We calculate outward shift of the neighbours and density of states near the Fermi level for 12 niobium vacancies with r2SCAN, running the unnamed code, and list the results below.

```
crystal     crystal structure                                                                    defect  mean outward shift of neighbours (Å)  DOS within 0.4 eV of the Fermi level (states/eV per atom)
Ta7Nb9                  Pm-3m                               Nb vacancy (next to 8 Nb), cell of 31 atoms                                −0.167                                                        1.2
Nb2PtIrMo4                 Pm                                Nb vacancy (site 1 of 2), cell of 31 atoms                                −0.057                                                        0.9
TaNb3AsP3                Pmm2                       Nb vacancy (next to 4 As and 2 P), cell of 31 atoms                                −0.049                                                        0.4
NbAl6W                 P4/mmm                                              Nb vacancy, cell of 31 atoms                                −0.049                                                        0.3
NbW3                   P4/mmm                                              Nb vacancy, cell of 31 atoms                                −0.048                                                        0.5
Nb2AlC               P6_3/mmc                                              Nb vacancy, cell of 31 atoms                                 0.005                                                        0.4
HfTaNb2C4                P4mm                                Nb vacancy (site 1 of 2), cell of 31 atoms                                 0.032                                                        0.3
HfTa2Nb2C5                R3m                                Nb vacancy (site 2 of 2), cell of 29 atoms                                 0.039                                                        0.3
TiTaNbC3                   Cm  Nb vacancy, +0.75% biaxial strain in the (10-10) plane, cell of 23 atoms                                 0.046                                                        0.2
ScNbInC                P6_3mc                                              Nb vacancy, cell of 31 atoms                                 0.112                                                        0.5
NbVO4                  I4_1md                                              Nb vacancy, cell of 35 atoms                                 0.166                                                        0.1
NbFeF6                  Fm-3m                                              Nb vacancy, cell of 31 atoms                                 0.244                                                        0.2
```

The Nb vacancy in NbFeF6 has the largest outward shift of the neighbours in the table, at 0.244 Å, and the Nb vacancy in Ta7Nb9 the smallest, at −0.167 Å. We see a general tendency for a larger outward shift of the neighbours to go with a lower density of states near the Fermi level. Not every pair follows the pattern. For the Nb vacancy in ScNbInC and the Nb vacancy in NbAl6W, the outward shifts of the neighbours are 0.112 Å and −0.049 Å, so the Nb vacancy in ScNbInC has the larger outward shift of the neighbours, yet the densities of states near the Fermi level are 0.5 states/eV per atom and 0.3 states/eV per atom, and the density of states near the Fermi level of the Nb vacancy in ScNbInC is the higher one.